The table lists the maximum atomic spin moment and maximum gap near the Fermi level of 18 point defects in crystals that contain scandium, calculated with r2SCAN in VASP 6.6.1.

```json
[
  {"crystal": "ScInN2", "crystal structure": "C2/m", "defect": "Sc vacancy (site 1 of 2), cell of 23 atoms", "max. spin moment of an atom (μB)": 0.35, "max. gap near the Fermi level (eV)": 1.10},
  {"crystal": "YScF6", "crystal structure": "Fm-3m", "defect": "Ti-doped, cell of 32 atoms", "max. spin moment of an atom (μB)": 0.90, "max. gap near the Fermi level (eV)": 5.14},
  {"crystal": "ScAl5N6", "crystal structure": "R3", "defect": "N vacancy (site 2 of 4), cell of 23 atoms", "max. spin moment of an atom (μB)": 0.30, "max. gap near the Fermi level (eV)": 1.35},
  {"crystal": "ScBiSO2", "crystal structure": "P-6m2", "defect": "N-doped, cell of 30 atoms", "max. spin moment of an atom (μB)": 0.57, "max. gap near the Fermi level (eV)": 1.07},
  {"crystal": "YScSiO5", "crystal structure": "C2", "defect": "Cl-doped, cell of 32 atoms", "max. spin moment of an atom (μB)": 0.41, "max. gap near the Fermi level (eV)": 4.52},
  {"crystal": "YScTa2O8", "crystal structure": "P2", "defect": "H interstitial, cell of 25 atoms", "max. spin moment of an atom (μB)": 0.33, "max. gap near the Fermi level (eV)": 3.65},
  {"crystal": "ScAl2N3", "crystal structure": "Cm", "defect": "8.33% C", "max. spin moment of an atom (μB)": 0.32, "max. gap near the Fermi level (eV)": 2.19},
  {"crystal": "ScVO4", "crystal structure": "I4_1/a", "defect": "Pb-doped, cell of 24 atoms", "max. spin moment of an atom (μB)": 0.20, "max. gap near the Fermi level (eV)": 2.35},
  {"crystal": "YScSi2O7", "crystal structure": "C2", "defect": "Si vacancy, cell of 32 atoms", "max. spin moment of an atom (μB)": 0.91, "max. gap near the Fermi level (eV)": 3.40},
  {"crystal": "LaScAl2O6", "crystal structure": "Imm2", "defect": "Sn-doped, cell of 40 atoms", "max. spin moment of an atom (μB)": 0.46, "max. gap near the Fermi level (eV)": 4.13},
  {"crystal": "Sc2S3", "crystal structure": "Fddd", "defect": "Sb-doped, cell of 40 atoms", "max. spin moment of an atom (μB)": 0.28, "max. gap near the Fermi level (eV)": 0.26},
  {"crystal": "ScZrTaO6", "crystal structure": "P4_2nm", "defect": "Ta vacancy, cell of 35 atoms", "max. spin moment of an atom (μB)": 0.99, "max. gap near the Fermi level (eV)": 2.40},
  {"crystal": "ScAl2BiO6", "crystal structure": "R3", "defect": "Sc vacancy, cell of 39 atoms", "max. spin moment of an atom (μB)": 0.23, "max. gap near the Fermi level (eV)": 3.18},
  {"crystal": "Sc3AlIn2N6", "crystal structure": "P31m", "defect": "Sc vacancy, cell of 35 atoms", "max. spin moment of an atom (μB)": 0.54, "max. gap near the Fermi level (eV)": 0.65},
  {"crystal": "ScAlN2", "crystal structure": "P3m1", "defect": "O-doped, cell of 36 atoms", "max. spin moment of an atom (μB)": 0.08, "max. gap near the Fermi level (eV)": 3.47},
  {"crystal": "ScZnGaO4", "crystal structure": "R3m", "defect": "Zn vacancy, cell of 27 atoms", "max. spin moment of an atom (μB)": 0.49, "max. gap near the Fermi level (eV)": 2.69},
  {"crystal": "Sc3AlN4", "crystal structure": "P-43m", "defect": "N vacancy, cell of 31 atoms", "max. spin moment of an atom (μB)": 0.10, "max. gap near the Fermi level (eV)": 0.72},
  {"crystal": "Sc2O3", "crystal structure": "C2/m", "defect": "Ti-doped, cell of 45 atoms", "max. spin moment of an atom (μB)": 0.77, "max. gap near the Fermi level (eV)": 3.09}
]
```

Of all entries, Ti-doped YScF6 has the largest maximum gap near the Fermi level, at 5.14 eV, and Sb-doped Sc2S3 the smallest, at 0.26 eV. Comparing maximum gap near the Fermi level with maximum atomic spin moment across the table reveals no clear pattern. For the 4 crystals that contain yttrium, the mean maximum gap near the Fermi level is 4.18 eV, compared with 2.05 eV for all other entries.